### Sheets that contain oxygen: calculated ionisation energy, band gap and electron affinity

For 13 sheets that contain oxygen, the table reports ionisation energy, band gap and electron affinity. All entries come from HSE06@PBE calculations run in GPAW. Prior to these calculations, PBE+D3(BJ) was used to relax the structures.

| crystal | form | ionisation energy (eV) | band gap (eV) | electron affinity (eV) |
|---|---|---|---|---|
| Ge2CO2 | 5 layers | 8.5 | 2.8 | 5.66 |
| PtO2 | parallel, O over O | 8.1 | 3.1 | 5.04 |
| HgSO4 | 2 layers | 8.4 | 3.7 | 4.74 |
| BiClO | 2 layers | 8.2 | 3.7 | 4.54 |
| InBrO | single layer | 8.0 | 3.5 | 4.52 |
| AsPO4 | 3 layers | 10.0 | 5.9 | 4.17 |
| Si2CO2 | 2 layers | 7.9 | 4.0 | 3.98 |
| ZnSn2O3 | 2 layers | 4.8 | 1.8 | 2.97 |
| HfO2 | 2 layers | 9.1 | 6.5 | 2.55 |
| AlClO | 2 layers | 8.9 | 7.3 | 1.57 |
| CaCdH4O4 | 2 layers | 5.9 | 4.4 | 1.53 |
| ZrP2H2O6 | 2 layers | 7.9 | 6.4 | 1.50 |
| MgZnH4O4 | 2 layers | 5.5 | 4.4 | 1.03 |

Values of electron affinity range from 1.03 eV for MgZnH4O4 up to 5.66 eV for Ge2CO2. As a rule, though not always, the entries with a larger electron affinity show a smaller band gap. HgSO4 and ZnSn2O3 run against this tendency: HgSO4 has the larger electron affinity of the two (4.74 eV against 2.97 eV), yet its band gap is larger (3.7 eV against 1.8 eV). Also against the trend: HfO2 has a larger electron affinity than MgZnH4O4 (2.55 eV vs. 1.03 eV) but a larger band gap (6.5 eV vs. 4.4 eV). Mean electron affinity: 1.35 eV for the 3 crystals that contain hydrogen, 3.97 eV for the others.